## Calculated distance to the site's neighbours and change in volume per atom for point defects in crystals that contain zirconium

The table lists the distance to the site's neighbours and change in volume per atom of 11 point defects in crystals that contain zirconium, calculated with PBE+D3(BJ) in the unnamed code.

```
crystal      crystal structure                                                              defect  mean distance to neighbours (Å)  change in volume (%)
ZrHf2Se6                  C2/m                                          Bi-doped, cell of 54 atoms                             3.03                   0.4
ZrGeTe4                 Cmc2_1                                          Bi-doped, cell of 36 atoms                             3.03                  -0.5
ZrHfTe2S2                 P3m1                                                             12.5% I                             2.94                   0.2
Zr2Hf3Se10               P-3m1                                          Sb-doped, cell of 45 atoms                             2.89                  -0.5
Zr2TeS3                   P3m1  Sb-doped, +3% biaxial strain in the (0001) plane, cell of 24 atoms                             2.87                  -0.4
ZrSnSe4                  P-3m1                                                              25% In                             2.77                  -0.5
ZrHf2Se5S                 P3m1                                          In-doped, cell of 63 atoms                             2.76                  -0.2
ZrHfSe2S2                 P3m1                    25% In, +2.4% biaxial strain in the (0001) plane                             2.71                  -0.7
ZrTiSe2S2                 P3m1                                                            12.5% As                             2.61                  -1.5
Zr2Sn2Se5S3                 Cm                                           P-doped, cell of 24 atoms                             2.60                  -1.7
ZrVS4                    P-6m2   P-doped, +1% biaxial strain in the (0001) plane, cell of 24 atoms                             2.56                  -1.3
```

A larger change in volume per atom mostly goes with a larger distance to the site's neighbours in this table. Against this tendency, In-doped ZrHf2Se5S has a larger change in volume per atom than Bi-doped ZrGeTe4 (-0.2 % against -0.5 %) and still a smaller distance to the site's neighbours (2.76 Å against 3.03 Å). Averaged over the 5 crystals that contain hafnium, the change in volume per atom is -0.2 %, compared with -1.0 % for the rest.